## Density of states near the Fermi level, defect formation energy and maximum shift of a host atom of point defects in crystals that contain tungsten

Here are 8 point defects in crystals that contain tungsten, each with its density of states near the Fermi level, defect formation energy and maximum shift of a host atom. The numbers come from calculations with PBEsol, run in Quantum ESPRESSO.

```
crystal,crystal structure,defect,DOS within 0.4 eV of the Fermi level (states/eV per atom),defect formation energy (eV),max. shift of a host atom (Å)
WN,wurtzite,"N vacancy, cell of 35 atoms",0.65,1.24,0.19
TiWSi2,Pmm2,"W vacancy, cell of 31 atoms",0.52,1.81,0.11
ZrWCS,P-6m2,"S vacancy (next to 6 W), cell of 31 atoms",0.38,1.32,0.09
Zr4WC5,R-3m,"Zr vacancy (site 2 of 2), cell of 29 atoms",0.39,9.48,0.12
CuW,P4/mmm,"Cu-on-W antisite, −3% biaxial strain in the (001) plane, cell of 32 atoms",0.61,-0.61,0.02
Ti3WC4,R-3m,"C vacancy (next to 3 Ti and 3 W), cell of 31 atoms",0.27,0.11,0.06
TaWMo2N4,P3m1,"Ta vacancy, cell of 31 atoms",0.34,0.78,0.09
AgW3,Cu3Au type,"H interstitial, cell of 33 atoms",0.54,-0.13,0.05
```

The defect formation energy and the maximum shift of a host atom mostly move together. A higher defect formation energy usually comes with a larger maximum shift of a host atom. The tendency does not hold for the W vacancy in TiWSi2 and the N vacancy in WN. Of the two, the W vacancy in TiWSi2 has the higher defect formation energy, at 1.81 eV compared with 1.24 eV. But its maximum shift of a host atom of 0.11 Å is smaller than the 0.19 Å of the N vacancy in WN. The defects carry no charge. Their energies refer to atoms exchanged with the pure elements.